In the table below are the density of states near the Fermi level and maximum atomic spin moment of 8 crystals of space group Pmmm. These values were not taken from elsewhere but calculated by us with LDA in VASP. Structural relaxation had already been carried out with PBE before these values were calculated.

| crystal | DOS within 0.2 eV of the Fermi level (states/eV per atom) | max. spin moment of an atom (μB) |
|---|---|---|
| MnNiPdPt | 1.1 | 3.4 |
| MnFeNiPd | 1.2 | 3.3 |
| MnCoNiPd | 1.4 | 3.1 |
| FeCoPd2 | 1.1 | 2.9 |
| Fe2Co3Ni3 | 0.9 | 2.6 |
| Fe3Ni3Si2 | 0.8 | 2.0 |
| VMnB4 | 0.4 | 1.5 |
| HfVGa4 | 0.6 | 0.6 |

Of all the entries, MnNiPdPt shows the largest maximum atomic spin moment, namely 3.4 μB, and HfVGa4 the smallest, namely 0.6 μB. Looking across the table, the density of states near the Fermi level and the maximum atomic spin moment mostly move together, so that a higher density of states near the Fermi level usually comes with a larger maximum atomic spin moment. The comparison between MnCoNiPd and MnNiPdPt runs the other way. Although the density of states near the Fermi level of MnCoNiPd is higher, at 1.4 states/eV per atom against 1.1 states/eV per atom, its maximum atomic spin moment is smaller, at 3.1 μB against 3.4 μB. If we group together the 4 crystals that contain palladium, their mean maximum atomic spin moment comes to 3.2 μB, while the other crystals average 1.7 μB. The calculations do not establish that all of these crystals can be made, and some of them are purely hypothetical.